## Films that contain strontium: ionisation energy, minimum direct gap and mean nearest-neighbour distance

Using the unnamed code with r2SCAN+D3(BJ)-ATM, we calculated the ionisation energy, minimum direct gap and mean nearest-neighbour distance of 8 films that contain strontium. The results are tabulated here.

```
crystal	crystal structure	film	ionisation energy (eV)	minimum direct gap (eV)	mean nearest-neighbour distance (Å)
SrCl2(100)	Pnnm	16.5 Å	7.747	5.8	2.86
SrF2(311)	fluorite	5.3 Å	6.479	5.6	2.30
SrTa2O6(11-20)	P-31m	10.6 Å	7.988	4.7	1.97
SrHfO3(100)	Pnma	5.8 Å	5.139	3.8	2.07
SrCaTi2O6(100)	–	8 Å, O at the surface	6.348	2.9	1.99
SrAlGaSe4(100)	P4/nbm	11.5 Å	6.285	2.7	2.51
Sr2ZnCu2S2O2(100)	I4/mmm	7.9 Å	4.183	1.2	2.23
Sr2ZnAsP(110)	Cmc2_1	16.3 Å	2.728	1.0	2.65
```

We find the lowest ionisation energy for Sr2ZnAsP(110), 2.728 eV, and the highest for SrTa2O6(11-20), 7.988 eV. Where the ionisation energy is higher, the minimum direct gap is usually larger too. This does not hold for SrTa2O6(11-20) and SrCl2(100): SrTa2O6(11-20) has the higher ionisation energy (7.988 eV against 7.747 eV), but its minimum direct gap is smaller (4.7 eV against 5.8 eV).